This table brings together the lattice parameter c and elastic constant C44 of 9 crystals of space group P6_3mc that contain carbon. The numbers come from calculations with MACE-MPA-0+D3(BJ) in MACE. Keep in mind that these calculations say nothing about whether every crystal here can be made. Some are known only on paper.

| crystal | c (Å) | C44 (GPa) |
|---|---|---|
| NbInC2 | 11.721 | 26 |
| NbTlC2 | 12.077 | 10 |
| TiSiC2 | 10.805 | 45 |
| YGaCO | 10.676 | 58 |
| YScCO | 11.328 | 44 |
| HfSiC2 | 11.079 | 2 |
| YAlCO | 10.463 | 98 |
| NbAlC2 | 10.531 | 41 |
| YInCO | 11.455 | 41 |

On the whole, the lattice parameter c and the elastic constant C44 run against each other: where the lattice parameter c is larger, the elastic constant C44 tends to be lower. An exception to this trend shows up with NbInC2 and HfSiC2. Although NbInC2 has the larger lattice parameter c of the two (11.721 Å against 11.079 Å), its elastic constant C44 is higher, at 26 GPa against 2 GPa. Moving down a group changes the elastic constant C44 in a steady downward way here: YAlCO 98 GPa, YGaCO 58 GPa, YInCO 41 GPa.